Crystals that contain platinum: volume per atom and density

We calculated the volume per atom and density of 13 crystals that contain platinum with MACE-MPA-0, using MACE, and collected the results in the table. Unlike the other columns, the mean atomic mass comes from the chemical formula, not from the calculations.

```
crystal	volume per atom (Å³)	mean atomic mass (u)	density (g/cm³)
Fe2CoPtB2 (Fmm2)	9.80	65	10.9
Ni6Pt2Si3Ge (P3m1)	12.39	75	10.0
FeCoNiPt (Pmm2)	12.62	92	12.1
FeNi2Pt (Heusler)	12.68	92	12.1
Fe3NiPt (P2/c)	12.71	84	11.0
FePt (R-3m)	14.05	125	14.8
Co2Pt4Ge3 (Amm2)	14.45	124	14.3
NiPt3Si4 (P2_1/m)	14.45	95	10.9
CuAgPtIr (P3m1)	15.05	140	15.4
PtSi (Pnma)	15.18	112	12.2
Pt3IrSi3Ge (Pm)	15.39	117	12.6
Al3Pt (R-3m)	16.00	69	7.2
EuAlGa2Pt (Imm2)	20.18	103	8.5
```

As a rule, the higher the density, the higher the mean atomic mass, though not without exceptions. EuAlGa2Pt and Fe3NiPt break the rule: Fe3NiPt has a higher density (11.0 g/cm³ against 8.5 g/cm³) and still a lower mean atomic mass (84 u against 103 u). Why is EuAlGa2Pt less dense than Fe3NiPt when its atoms are heavier? Density is mean atomic mass divided by volume per atom, and the volume per atom of EuAlGa2Pt is 20.18 Å³, compared with 12.71 Å³ for Fe3NiPt. That explains it. The highest density in the table belongs to CuAgPtIr (15.4 g/cm³), the lowest to Al3Pt (7.2 g/cm³).